Calculated lattice parameter a and degree of spin polarisation near the Fermi level of crystals with the cubic Laves structure

For each of 13 crystals with the cubic Laves structure, lattice parameter a and degree of spin polarisation near the Fermi level are given. These were obtained with PBEsol, run in VASP 6.6.1.

```
crystal  a (Å)  degree of spin polarisation (%)
Li2Ce    8.120                               66
GdNi2    7.078                                1
Ti2Ta    7.382                                6
AlCo2    6.545                               50
TiTa2    7.622                               23
GdCd2    8.259                               20
SrCo2    7.323                               69
GdAl2    7.832                               27
GdMg2    8.501                                7
TaFe2    6.702                               17
NaNi2    6.877                               20
ThFe2    7.246                               54
Fe2Ni    6.436                               32
```

Knowing the lattice parameter a of a crystal here says little about its degree of spin polarisation near the Fermi level. A mean lattice parameter a of 7.918 Å is found for the 4 crystals that contain gadolinium, against 7.139 Å for the rest. At 8.501 Å, the lattice parameter a of GdMg2 is the largest in the table. The smallest is that of Fe2Ni, at 6.436 Å. A close match in lattice parameter a is found for Ti2Ta and SrCo2, at 7.382 Å and 7.323 Å. In degree of spin polarisation near the Fermi level they are clearly apart, at 6 % and 69 %.